Films with (110) faces: computed density of states near the Fermi level and surface energy

We look at 13 films with (110) faces in this table. The density of states near the Fermi level and surface energy were calculated with PBEsol, using VASP.

```
crystal          crystal structure    film  DOS within 0.2 eV of the Fermi level (states/eV per atom)  surface energy (J/m²)
In6CuAg(110)                  C2/m  11.7 Å                                                       0.41                   0.43
GdC2(110)                   I4/mmm  13.0 Å                                                       0.35                   0.73
Al4Cu(110)                    Immm   9.0 Å                                                       0.40                   0.94
LaInCu2(110)               Heusler   7.2 Å                                                       0.63                   1.09
CuPtO2(110)                   Pmna   4.9 Å                                                       0.66                   1.37
CuAu(110)                   P4/mmm  12.0 Å                                                       0.36                   1.45
HfTiNbN3(110)                 I4mm   8.7 Å                                                       0.41                   1.51
Ta2VC3(110)                 I4/mmm   8.7 Å                                                       0.47                   1.68
ZnNi(110)                   P4/mmm   5.7 Å                                                       0.51                   1.89
Ti2TaAl3(110)                 Pmmm   4.6 Å                                                       1.40                   1.99
Al4Co2NiPt(110)             P4/mmm   4.0 Å                                                       0.98                   2.13
Ni(110)                        fcc  18.4 Å                                                       1.72                   2.67
NbVN2(110)                  Cmc2_1   7.9 Å                                                       0.66                   3.28
```

Crystals with a higher surface energy tend to have a higher density of states near the Fermi level as well. HfTiNbN3(110) and LaInCu2(110) break the pattern. HfTiNbN3(110) has the higher surface energy, at 1.51 J/m² against 1.09 J/m². Its density of states near the Fermi level, 0.41 states/eV per atom, is lower than the 0.63 states/eV per atom of LaInCu2(110). The surface energy spans a range from 0.43 J/m² for In6CuAg(110) to 3.28 J/m² for NbVN2(110). The mean surface energy is 1.06 J/m² for the 5 crystals that contain copper. It is 1.98 J/m² for all the others.